## Table of lattice parameter c and mean nearest-neighbour distance for crystals of space group I-42d that contain selenium

For 11 crystals of space group I-42d that contain selenium, the lattice parameter c and mean nearest-neighbour distance were calculated with LDA, using CP2K, and are summarised in the table.

```
crystal  c (Å)  mean nearest-neighbour distance (Å)
TlAgSe2  12.14                               2.5973
GaCuSe2  11.01                               2.3806
Hg2TeSe  12.55                               2.6829
Cd2TeSe  12.47                               2.6657
Al2GeSe  11.45                               2.4346
InAgSe2  11.81                               2.5849
GaAgSe2  11.06                               2.4536
Mg2TeSe  12.29                               2.6260
AlAgSe2  10.98                               2.4356
InCuSe2  11.51                               2.4344
AlCuSe2  10.95                               2.3809
```

The lattice parameter c and the mean nearest-neighbour distance tend to rise together, with a larger lattice parameter c usually accompanied by a larger mean nearest-neighbour distance. An exception is seen for InCuSe2 and GaAgSe2: InCuSe2 has the larger lattice parameter c of the two (11.51 Å against 11.06 Å), yet its mean nearest-neighbour distance is smaller (2.4344 Å against 2.4536 Å).

Steps down the group do not change the mean nearest-neighbour distance monotonically, as the series AlCuSe2 2.3809 Å, GaCuSe2 2.3806 Å, InCuSe2 2.4344 Å shows. The mean nearest-neighbour distance is largest for Hg2TeSe, with 2.6829 Å, and smallest for GaCuSe2, with 2.3806 Å.